**Maximum atomic spin moment, maximum shift of a host atom and outward shift of the neighbours of point defects in crystals that contain iodine**

Here you will find calculated values of the maximum atomic spin moment, maximum shift of a host atom and outward shift of the neighbours for 10 point defects in crystals that contain iodine. The calculations were done with rev-vdW-DF2 in VASP.

| crystal | crystal structure | defect | max. spin moment of an atom (μB) | max. shift of a host atom (Å) | mean outward shift of neighbours (Å) |
|---|---|---|---|---|---|
| FeI2 | CdI2 type | Fe vacancy, cell of 23 atoms | 3.419 | 0.057 | 0.0 |
| NiIBr | R3m | I-on-Br antisite, cell of 24 atoms | 1.231 | 0.063 | 0.0 |
| TaI2Cl2 | Immm | I vacancy (site 2 of 2), cell of 29 atoms | 0.217 | 0.156 | 0.1 |
| NiI2 | R-3m | I vacancy, cell of 23 atoms | 1.161 | 0.209 | 0.2 |
| SbSI | Pnma | Sb-on-S antisite, cell of 24 atoms | 0.133 | 0.225 | 0.1 |
| FeI3 | P6_3/mcm | Fe vacancy, cell of 23 atoms | 2.824 | 0.227 | 0.1 |
| Ge3I4Br2 | P-3m1 | I vacancy (site 2 of 2), cell of 35 atoms | 0.132 | 0.253 | -0.2 |
| PbI2 | CdI2 type | I vacancy, −3% biaxial strain in the (0001) plane, cell of 26 atoms | 0.091 | 0.273 | -0.2 |
| Mg3ICl5 | P31m | Mg-on-Cl antisite (site 1 of 2), cell of 27 atoms | 0.052 | 0.471 | -0.4 |
| BiSI | Pnma | Bi vacancy, cell of 23 atoms | 0.163 | 2.193 | -1.0 |

As a general tendency, the maximum shift of a host atom is smaller where the outward shift of the neighbours is larger. The I vacancy in NiI2 and the Fe vacancy in FeI2 go against this tendency. The outward shift of the neighbours of the I vacancy in NiI2 (0.2 Å) is larger than that of the Fe vacancy in FeI2 (0.0 Å), yet its maximum shift of a host atom (0.209 Å) is larger than the maximum shift of a host atom of the Fe vacancy in FeI2 (0.057 Å).